This table covers 9 crystals of space group I4/mmm. For each crystal it gives c-axis Drude plasma energy, basal-plane phonon-limited resistivity at 300 K and minimum optical phonon frequency, as calculated with r2SCAN in the unnamed code.

```
crystal   c-axis Drude plasma energy (eV)  basal-plane phonon-limited resistivity at 300 K (μΩ cm)  min. optical phonon at Γ (cm⁻¹)
TaSi2                                 5.0                                                        9                            272.2
TiMo2                                 4.4                                                        8                            220.8
NiCu2                                 6.1                                                        3                            162.8
WMo2                                  8.1                                                        6                            161.3
Nb2Ru                                 5.0                                                       28                            142.3
Hf2TiC3                               3.5                                                       22                            136.4
W2Mo3                                 7.6                                                        6                            109.5
Ta2Mo3                                6.6                                                        5                             89.6
BaRu2As2                              2.3                                                       25                             76.2
```

No clear link between the basal-plane phonon-limited resistivity at 300 K and the minimum optical phonon frequency appears in these data. Of the crystals in the table, TaSi2 has the highest minimum optical phonon frequency, at 272.2 cm⁻¹. The lowest minimum optical phonon frequency belongs to BaRu2As2, at 76.2 cm⁻¹.